Listed below are the mean nearest-neighbour distance and band gap of 11 crystals that contain scandium. All values were calculated at the optB88-vdW level, with SIESTA 5.4.2 used throughout.

| crystal | structure | mean nearest-neighbour distance (Å) | band gap (eV) |
|---|---|---|---|
| ScSe | NiAs type | 2.761 | 0.00 |
| ScIn3O6 | R3 | 2.129 | 1.85 |
| LaScTa2O8 | Cm | 1.987 | 3.20 |
| Sc3InN4 | Cmmm | 2.254 | 0.81 |
| Sc4GeSnTe8 | C222 | 2.918 | 0.29 |
| Sc2TlP3 | P-6m2 | 2.702 | 0.00 |
| RbScO2 | P6_3/mmc | 2.256 | 0.73 |
| Sc2AlInN4 | Cmmm | 2.189 | 0.94 |
| Sc2GeTe4 | I-4m2 | 2.918 | 0.28 |
| Mg2ScCuS4 | I-42m | 2.404 | 2.07 |
| YScIn2N4 | Cm | 2.315 | 0.95 |

Averaged over the 3 crystals that contain oxygen, the band gap is 1.93 eV. For the remaining crystals, the average is 0.67 eV. Where the mean nearest-neighbour distance is larger, the band gap is mostly smaller. A departure from this tendency is seen for Mg2ScCuS4 and Sc3InN4. Although the mean nearest-neighbour distance of Mg2ScCuS4 (2.404 Å) is larger than that of Sc3InN4 (2.254 Å), its band gap is larger, at 2.07 eV against 0.81 eV.